The density and volume per atom in this table belong to 19 crystals of two elements and result from calculations with PBE in VASP. The mean atomic mass is not a result of the calculations. It follows directly from the formula.

| crystal | structure | density (g/cm³) | volume per atom (Å³) | mean atomic mass (u) |
|---|---|---|---|---|
| Zn2Sb | I4_1/amd | 4.2 | 33.28 | 84.2 |
| Sn5H | P6/mmm | 5.5 | 29.99 | 99.1 |
| ZnTl2 | P4/nmm | 9.5 | 27.56 | 158.0 |
| SiSn2 | fluorite | 5.5 | 26.89 | 88.5 |
| As2Se | P-3m1 | 5.5 | 23.16 | 76.3 |
| MnS | R3m | 3.2 | 22.53 | 43.5 |
| NaF | Pm-3n | 1.7 | 20.95 | 21.0 |
| Cd2Mo | P6/mmm | 9.4 | 18.95 | 106.9 |
| TiAl3 | Pmmm | 3.3 | 16.34 | 32.2 |
| Si5P | P6/mmm | 2.9 | 16.32 | 28.6 |
| TaSi2 | I4_1/amd | 8.1 | 16.16 | 79.0 |
| CsH5 | P-6m2 | 2.5 | 15.54 | 23.0 |
| BP | Pm-3n | 2.4 | 14.55 | 20.9 |
| Ir2Ru | P6_3/mmc | 18.8 | 14.29 | 161.8 |
| Li4Ru | I4/m | 3.0 | 14.18 | 25.8 |
| CoSi | P4/nmm | 6.6 | 10.87 | 43.5 |
| WB5 | P4/mmm | 7.5 | 8.77 | 39.6 |
| AlN2 | I4/mcm | 3.8 | 8.09 | 18.3 |
| B4F | C2/m | 2.6 | 7.95 | 12.4 |

You can see a tendency for the density to be higher where the mean atomic mass is higher. Zn2Sb and WB5 go against the tendency. The mean atomic mass of Zn2Sb is higher (84.2 u, compared with 39.6 u), and still its density is lower: 4.2 g/cm³ compared with 7.5 g/cm³. Why is Zn2Sb less dense than WB5 when its atoms weigh more? Its atoms occupy 33.28 Å³ each, while those of WB5 occupy 8.77 Å³, and this more than makes up for the extra mass. Si5P and AlN2 also break the trend: Si5P has the higher mean atomic mass (28.6 u against 18.3 u), yet its density is lower (2.9 g/cm³ against 3.8 g/cm³). Si5P has the heavier atoms but a lower density than AlN2. The reason is the volume per atom, which is 16.32 Å³ for Si5P and 8.09 Å³ for AlN2. Of all entries, Ir2Ru shows the highest density (18.8 g/cm³) and NaF the lowest (1.7 g/cm³).